## Computed elastic constant C13, elastic constant C33 and longitudinal speed of sound of crystals that contain zinc

For 18 crystals that contain zinc the elastic constant C13, elastic constant C33 and longitudinal speed of sound were computed with MACE-MPA-0, using MACE 0.3.16, and the results are listed below.

| crystal | C13 (GPa) | C33 (GPa) | longitudinal speed of sound (km/s) |
|---|---|---|---|
| MgZnS2 (P-4m2) | 54 | 84.3 | 5.71 |
| Mg3Zn2CdSe6 (P3m1) | 29 | 85.3 | 4.19 |
| Mg2Zn2CdSe5 (R3m) | 29 | 86.6 | 4.10 |
| Y3Zn2Pd (P4/mmm) | 46 | 88.2 | 4.14 |
| ZnSn4Te5 (I4/mmm) | 16 | 90.7 | 3.13 |
| ZnGeP2 (P-4m2) | 57 | 102.9 | 5.30 |
| Mg2ZnCdO4 (P4mm) | 110 | 103.8 | 5.82 |
| Zn6TeSe4S (P3m1) | 32 | 107.6 | 4.18 |
| Y2ZnRh (P4/mmm) | 58 | 110.6 | 4.32 |
| ZnHgS2 (R3m) | 37 | 112.4 | 3.84 |
| MgZnCd2O4 (P-4m2) | 93 | 124.4 | 5.08 |
| Ba3Zn3As2TeO14 (P321) | 58 | 149.3 | 4.70 |
| Mn2ZnAl (P4/mmm) | 114 | 174.7 | 6.05 |
| MgZn2HgO4 (P3m1) | 78 | 176.5 | 4.44 |
| ZnAl4Ni (I422) | 66 | 194.3 | 6.18 |
| Zn2In2O5 (P6_3/mmc) | 82 | 201.8 | 5.69 |
| ZnO (wurtzite) | 94 | 202.2 | 5.83 |
| Sc3Zn2InO8 (R-3m) | 95 | 243.9 | 6.98 |

The longitudinal speed of sound and the elastic constant C13 broadly move together here. A higher longitudinal speed of sound usually means a higher elastic constant C13, though not in every case. The trend does not hold everywhere. MgZnS2 has a higher longitudinal speed of sound than MgZn2HgO4 (5.71 km/s vs. 4.44 km/s), and still its elastic constant C13 (54 GPa) is lower than that of MgZn2HgO4 (78 GPa).

Likewise, ZnAl4Ni has a higher longitudinal speed of sound than Mg2ZnCdO4 (6.18 km/s and 5.82 km/s), while the elastic constant C13 of ZnAl4Ni, 66 GPa, is lower than the 110 GPa found for Mg2ZnCdO4. MgZnS2 and Mg2ZnCdO4 have nearly the same longitudinal speed of sound (5.71 km/s and 5.82 km/s), but their elastic constants C13 differ clearly, at 54 GPa and 110 GPa.